We report the minimum direct gap and electron affinity of 9 films with (100) faces that contain oxygen. Every value results from a calculation with HSE06@PBE in GPAW. A preceding relaxation with PBE provides the crystal structures used here.

| crystal | crystal structure | film | minimum direct gap (eV) | electron affinity (eV) |
|---|---|---|---|---|
| ZrO2(100) | P4_2/mnm | 7.4 Å | 5.6 | 3.212 |
| MgSiO3(100) | C2/m | 5.2 Å | 4.6 | 3.181 |
| AlGaTeO6(100) | P-42_1m | 9.1 Å | 2.7 | 6.386 |
| SnSiO4(100) | P-42_1m | 4.5 Å | 4.3 | 4.992 |
| SiGeO4(100) | Cmmm | 6.1 Å | 4.9 | 4.673 |
| LaNbSi2O8(100) | I-4m2 | 3.5 Å | 3.4 | 4.492 |
| ZnO(100) | P4_2/mnm | 11.2 Å | 2.7 | 4.588 |
| GeSnO4(100) | Pmn2_1 | 4.6 Å | 1.5 | 6.671 |
| Li2SO4(100) | P2_1/c | 8.1 Å | 7.5 | 1.005 |

GeSnO4(100) has the largest electron affinity in the table (6.671 eV), and Li2SO4(100) has the smallest electron affinity (1.005 eV). A larger electron affinity mostly goes with a smaller minimum direct gap in this set.

One exception is SnSiO4(100): its electron affinity is larger than that of ZnO(100) (4.992 eV against 4.588 eV), yet its minimum direct gap is larger (4.3 eV against 2.7 eV). The trend also fails for SiGeO4(100) relative to LaNbSi2O8(100). For SiGeO4(100) we obtain an electron affinity of 4.673 eV and a minimum direct gap of 4.9 eV, and for LaNbSi2O8(100) the values are 4.492 eV and 3.4 eV. Thus SiGeO4(100) has the larger electron affinity but the larger minimum direct gap.